# Table of distance to the site's neighbours, change in volume per atom and substitution energy for sulfur-doped crystals

For each of 9 sulfur-doped crystals, the table gives the distance to the site's neighbours, change in volume per atom and substitution energy as calculated with MACE-MPA-0 in MACE.

| crystal | crystal structure | defect | mean distance to neighbours (Å) | change in volume (%) | substitution energy (eV) |
|---|---|---|---|---|---|
| ZnSnSb2 | I-42d | S-doped, cell of 32 atoms | 2.5829 | -1.639 | -0.444 |
| YBi2BrO4 | P4/mmm | S-doped, cell of 32 atoms | 3.6696 | -1.529 | 2.193 |
| Al4Ga4As5P3 | Pm | S-doped, cell of 32 atoms | 2.4962 | -0.450 | -0.416 |
| Al4AsP3 | R3m | S-doped, cell of 32 atoms | 2.4705 | -0.179 | -0.238 |
| Cs2HfCl6 | Fm-3m | S-doped, cell of 36 atoms | 2.3448 | 1.458 | 2.216 |
| TaC | WC type | S-doped, cell of 36 atoms | 2.4049 | 1.735 | -0.992 |
| Al2GaN3 | P3m1 | S-doped, cell of 48 atoms | 2.2336 | 3.104 | 2.381 |
| Sc3InO | Pm-3m | S-doped, cell of 35 atoms | 2.4063 | 3.514 | 3.158 |
| BaAl2O4 | P6_322 | S-doped, cell of 42 atoms | 2.2406 | 4.225 | 3.623 |

The distance to the site's neighbours is largest for S-doped YBi2BrO4 (3.6696 Å) and smallest for S-doped Al2GaN3 (2.2336 Å). The distance to the site's neighbours and the change in volume per atom tend to move in opposite directions in this set. An exception to this is S-doped Sc3InO. Its distance to the site's neighbours (2.4063 Å) is larger than that of S-doped Cs2HfCl6 (2.3448 Å), yet its change in volume per atom (3.514 %) is larger than the 1.458 % of S-doped Cs2HfCl6.